With PBE+D3 in CP2K, the minimum direct gap and effective electron mass were calculated for 7 crystals of three elements. The results are listed in the table. The crystal structures were relaxed beforehand with PBEsol. This is a different method. Unlike the other columns, the mean atomic mass is taken from the formula. No calculation is needed for it.

| crystal | structure | mean atomic mass (u) | minimum direct gap (eV) | electron mass (mₑ) |
|---|---|---|---|---|
| Li8PbO6 | R-3 | 23.91 | 2.730 | 0.68 |
| SiCO4 | C222_1 | 17.35 | 6.504 | 0.57 |
| AlGaSe3 | Cm | 66.72 | 0.922 | 0.18 |
| Si3Ge3N8 | R3 | 29.59 | 3.190 | 0.36 |
| SnTeO4 | Cmmm | 51.72 | 1.766 | 0.42 |
| SrClF | P4/nmm | 47.36 | 5.967 | 0.54 |
| SnSiO4 | C222_1 | 35.13 | 3.084 | 0.55 |

On the whole, the effective electron mass is smaller in crystals whose mean atomic mass is higher. The trend is not without exceptions. SrClF is an exception. Its mean atomic mass is higher than that of Si3Ge3N8 (47.36 u against 29.59 u). Yet its effective electron mass, 0.54 mₑ, is larger than that of Si3Ge3N8, 0.36 mₑ.